Below are the minimum optical phonon frequency, effective electron mass and maximum zone-centre phonon frequency without LO shift for 12 crystals that contain silicon. All values were calculated with PBE using VASP.

<table>
<tr><th>crystal</th><th>structure</th><th>min. optical phonon at Γ (cm⁻¹)</th><th>electron mass (mₑ)</th><th>max. phonon at Γ, no LO shift (cm⁻¹)</th></tr>
<tr><td>VCoSi</td><td>half-Heusler</td><td>296.47</td><td>0.352</td><td>358</td></tr>
<tr><td>Mg2SiSnN4</td><td>I-4</td><td>223.94</td><td>0.253</td><td>749</td></tr>
<tr><td>SiGeO4</td><td>I4_1md</td><td>189.59</td><td>0.321</td><td>852</td></tr>
<tr><td>SiGeN2O</td><td>Cc</td><td>162.77</td><td>0.424</td><td>962</td></tr>
<tr><td>SiSn3O8</td><td>Cmmm</td><td>123.49</td><td>0.207</td><td>755</td></tr>
<tr><td>Si3Pb2C5</td><td>C2</td><td>116.46</td><td>0.314</td><td>794</td></tr>
<tr><td>Lu2Si2O7</td><td>C2/m</td><td>91.80</td><td>0.459</td><td>1076</td></tr>
<tr><td>Si2Ge3SnN8</td><td>Pm</td><td>91.45</td><td>0.295</td><td>1001</td></tr>
<tr><td>SrCaSi</td><td>Pnma</td><td>70.32</td><td>0.207</td><td>232</td></tr>
<tr><td>SiGe2PbO8</td><td>C2</td><td>67.00</td><td>0.714</td><td>1007</td></tr>
<tr><td>Zr2Si3C5</td><td>R3m</td><td>−27.33</td><td>0.452</td><td>827</td></tr>
<tr><td>Si2CO6</td><td>C222</td><td>−141.09</td><td>0.544</td><td>1238</td></tr>
</table>

Splitting the table, the 3 crystals that contain tin give a mean effective electron mass of 0.252 mₑ and the remaining ones 0.421 mₑ. On the whole, the maximum zone-centre phonon frequency without LO shift is higher where the effective electron mass is larger. Against this tendency, VCoSi has a larger effective electron mass than Si2Ge3SnN8 (0.352 mₑ against 0.295 mₑ) and still a lower maximum zone-centre phonon frequency without LO shift (358 cm⁻¹ against 1001 cm⁻¹). In the table above, a negative phonon frequency stands for an imaginary one, and an imaginary frequency means that the structure is not stable in this form.